### Formation energy and bulk modulus computed for a set of crystals that contain platinum

This table gives computed formation energy and bulk modulus for 17 crystals that contain platinum. The calculations used MACE-MPA-0 as implemented in MACE 0.3.16.

```
crystal,structure,formation energy (eV/atom),bulk modulus (GPa)
AlAgPt2W12,P2/m,0.091,298
NiPtW2,C2/m,0.044,268
Ni8PtRu3,C2/m,0.135,231
Co2Ni5Pt,Cmmm,-0.013,220
Pd5Pt3,Cmm2,-0.027,188
Fe2Co2Pt,R3m,0.057,184
NiPtSi,Pm,-0.588,184
Fe4NiPd2Pt,C2/m,-0.084,175
Pt5IrSiGe2,Pm,-0.390,172
CrNiPdPt,P2/m,0.019,169
Pd3Pt3Sb2,I-4m2,-0.308,169
CoCu2Pt,P4mm,-0.013,164
CoPdPt2Si2Ge2,Pm,-0.521,161
MnFePd9Pt,P3m1,-0.131,161
Co2PdPtSiGe3,Pm,-0.412,149
SrPd3Pt2,Cmmm,-0.469,116
PdPt3S4,Fmmm,-0.433,112
```

We observe a positive trend between the bulk modulus and the formation energy. Exceptions may occur. An exception appears for NiPtSi and MnFePd9Pt. Their bulk moduli are 184 GPa and 161 GPa, so the bulk modulus of NiPtSi is higher. Their formation energies are -0.588 eV/atom and -0.131 eV/atom, so the formation energy of NiPtSi is lower. CoCu2Pt and CoPdPt2Si2Ge2 have nearly the same bulk modulus, at 164 GPa and 161 GPa. Their formation energies differ clearly, at -0.013 eV/atom and -0.521 eV/atom. At 298 GPa, AlAgPt2W12 shows the highest bulk modulus of the set. PdPt3S4 shows the lowest, with 112 GPa. For the 9 crystals that contain palladium, the bulk modulus averages 156 GPa. For the others, it averages 215 GPa.